This table summarises the formation energy, elastic constant C44 and volume per atom of 14 crystals that contain copper. The values are not measured but were calculated with PBEsol in the unnamed plane-wave code. The mean atomic mass given in the table is not a result of the calculations but follows directly from the formula.

| crystal | structure | formation energy (eV/atom) | C44 (GPa) | mean atomic mass (u) | volume per atom (Å³) |
|---|---|---|---|---|---|
| Li4CuF5 | I4/mmm | -2.463 | 20.56 | 18.6 | 9.2 |
| LaCuO2 | P6_3/mmc | -2.316 | 10.43 | 58.6 | 17.7 |
| HfZnCu2S4 | I-42m | -0.805 | 19.39 | 62.4 | 19.2 |
| Sr2NiCuSb2 | P-6m2 | -0.673 | 31.13 | 90.2 | 24.9 |
| In2CuPSe2 | I-4m2 | -0.336 | 34.38 | 80.4 | 24.5 |
| CuAu5Sn6 | P-3m1 | -0.196 | 33.89 | 146.7 | 21.8 |
| Ga2CoCu | Heusler | -0.149 | 88.07 | 65.5 | 12.2 |
| Cu3AsSe4 | P-43m | -0.122 | 26.86 | 72.7 | 21.0 |
| InCuAuSb | P3m1 | -0.117 | 44.37 | 124.3 | 20.3 |
| AlCu2Ag | Heusler | -0.089 | 77.18 | 65.5 | 13.5 |
| Ta2AlCu | P4/mmm | -0.064 | 120.67 | 113.1 | 15.4 |
| InCu4Au | F-43m | -0.029 | 52.46 | 94.3 | 13.8 |
| Cu4GeTe5 | R-3m | 0.013 | 44.91 | 96.5 | 20.6 |
| Cu2AgSn | F-43m | 0.113 | 35.31 | 88.4 | 15.5 |

At the extremes of the table are Ta2AlCu, whose elastic constant C44 of 120.67 GPa is the highest elastic constant C44 listed, and LaCuO2, whose elastic constant C44 of 10.43 GPa is the lowest elastic constant C44. As a rule, though with some exceptions, the crystals with a higher elastic constant C44 are also those with a higher formation energy. Ga2CoCu departs from this trend. Its elastic constant C44 is higher than that of Cu2AgSn (88.07 GPa against 35.31 GPa), yet its formation energy is lower (-0.149 eV/atom against 0.113 eV/atom). Another such case is that of In2CuPSe2 and Cu3AsSe4. The elastic constant C44 of In2CuPSe2, 34.38 GPa, is higher than that of Cu3AsSe4, 26.86 GPa, whereas the formation energy of In2CuPSe2 (-0.336 eV/atom) is lower than that of Cu3AsSe4 (-0.122 eV/atom).